# Substitution energy, distance to the site's neighbours and change in volume per atom of arsenic-doped crystals that contain tellurium, a worked exercise

For this exercise we take 12 arsenic-doped crystals that contain tellurium and tabulate their substitution energy, distance to the site's neighbours and change in volume per atom. Every value was calculated with r2SCAN+D3(BJ), using the unnamed code.

```
crystal      crystal structure                      defect  substitution energy (eV)  mean distance to neighbours (Å)  change in volume (%)
W2Mo2TeS7                 P3m1  As-doped, cell of 36 atoms                      2.11                             2.53                 0.122
Zr3PtTe4S4                  Pm  As-doped, cell of 24 atoms                      1.85                             2.63                −0.389
TiMo3Te2Se6               Imm2  As-doped, cell of 24 atoms                      1.47                             2.51                −0.406
Sn2TeSeS2                   Cm  As-doped, cell of 24 atoms                      1.68                             2.70                −0.433
SiTe2                CdI2 type  As-doped, cell of 54 atoms                      0.61                             2.48                −0.813
Mo2Te3Se                  P3m1  As-doped, cell of 24 atoms                      1.18                             2.53                −0.857
Sb2TeSe2                   R3m  As-doped, cell of 35 atoms                      1.09                             2.91                −0.884
Mo4TeSe4S3                  Pm  As-doped, cell of 24 atoms                      1.47                             2.52                −1.026
InSb3Te6                   R3m  As-doped, cell of 40 atoms                      0.57                             2.74                −1.501
HfTe2                CdI2 type  As-doped, cell of 27 atoms                      0.78                             2.61                −1.818
Bi2Sb4Te9                   Cm  As-doped, cell of 30 atoms                      0.89                             3.01                −2.108
BiSb3Te6                    P1  As-doped, cell of 30 atoms                      0.89                             3.02                −2.288
```

At one end of the range of changes in volume per atom stands As-doped W2Mo2TeS7, with 0.122 %. At the other end is As-doped BiSb3Te6, with −2.288 %. As a general tendency, where the change in volume per atom is larger, the substitution energy is higher too. This does not hold for every pair. Although the change in volume per atom of As-doped SiTe2 (−0.813 %) is larger than that of As-doped Mo4TeSe4S3 (−1.026 %), the substitution energy of As-doped SiTe2 is lower: 0.61 eV against 1.47 eV. If we group together the 4 crystals that contain antimony, their changes in volume per atom average −1.695 %. The other crystals average −0.703 %. Defect energies here refer to neutral defects, with atoms exchanged with the pure elements.